Computed values for manganese-doped crystals: maximum atomic spin moment and substitution energy

Here we have 12 manganese-doped crystals. For each one the table gives the maximum atomic spin moment and substitution energy. These are calculated values, from r2SCAN+rVV10 runs in the unnamed plane-wave code.

```json
[
  {"crystal": "WS2", "crystal structure": "P6_3/mmc", "defect": "Mn-doped, cell of 24 atoms", "max. spin moment of an atom (μB)": 1.865, "substitution energy (eV)": 2.0},
  {"crystal": "ZrO2", "crystal structure": "P2_1/c", "defect": "Mn-doped, cell of 24 atoms", "max. spin moment of an atom (μB)": 2.643, "substitution energy (eV)": 6.2},
  {"crystal": "Al3Co", "crystal structure": "P4/mmm", "defect": "Mn-doped, cell of 32 atoms", "max. spin moment of an atom (μB)": 2.826, "substitution energy (eV)": 0.6},
  {"crystal": "TaV2", "crystal structure": "cubic Laves", "defect": "Mn-doped, cell of 24 atoms", "max. spin moment of an atom (μB)": 3.319, "substitution energy (eV)": 0.7},
  {"crystal": "InN", "crystal structure": "wurtzite", "defect": "Mn-doped, cell of 36 atoms", "max. spin moment of an atom (μB)": 3.409, "substitution energy (eV)": 0.3},
  {"crystal": "CoSi", "crystal structure": "P2_13", "defect": "Mn-doped, cell of 32 atoms", "max. spin moment of an atom (μB)": 3.614, "substitution energy (eV)": 1.1},
  {"crystal": "WSi2", "crystal structure": "I4/mmm", "defect": "Mn-doped, cell of 27 atoms", "max. spin moment of an atom (μB)": 3.659, "substitution energy (eV)": 1.3},
  {"crystal": "NbMoN2", "crystal structure": "P-6m2", "defect": "Mn-doped, cell of 36 atoms", "max. spin moment of an atom (μB)": 3.879, "substitution energy (eV)": -1.8},
  {"crystal": "CuRh2Si", "crystal structure": "Heusler", "defect": "Mn-doped, cell of 32 atoms", "max. spin moment of an atom (μB)": 3.912, "substitution energy (eV)": -0.8},
  {"crystal": "FePt3", "crystal structure": "P4/mmm", "defect": "Mn-doped, cell of 32 atoms", "max. spin moment of an atom (μB)": 4.200, "substitution energy (eV)": -0.9},
  {"crystal": "ZnS", "crystal structure": "zinc blende", "defect": "Mn-doped, cell of 32 atoms", "max. spin moment of an atom (μB)": 4.305, "substitution energy (eV)": -0.2},
  {"crystal": "Ge2Sb2Te5", "crystal structure": "P-3m1", "defect": "Mn-doped, cell of 36 atoms", "max. spin moment of an atom (μB)": 4.475, "substitution energy (eV)": -0.7}
]
```

The maximum atomic spin moment and the substitution energy tend to move in opposite directions in this table. A crystal with a larger maximum atomic spin moment will most often have a lower substitution energy. A few may break the pattern. Here is a case that breaks the rule. Mn-doped WSi2 has a maximum atomic spin moment of 3.659 μB, Mn-doped Al3Co one of 2.826 μB. So the maximum atomic spin moment is larger for Mn-doped WSi2. Its substitution energy is 1.3 eV, though, and that is higher than 0.6 eV for Mn-doped Al3Co. Another exception is Mn-doped ZnS compared with Mn-doped NbMoN2. The maximum atomic spin moment of Mn-doped ZnS is larger (4.305 μB vs. 3.879 μB). Its substitution energy, however, is higher (−0.2 eV vs. −1.8 eV). Which crystal has the largest maximum atomic spin moment? It is Mn-doped Ge2Sb2Te5, at 4.475 μB. The smallest belongs to Mn-doped WS2, at 1.865 μB. We treat neutral defects only. Their energies assume the atoms come from, or go to, the pure elements.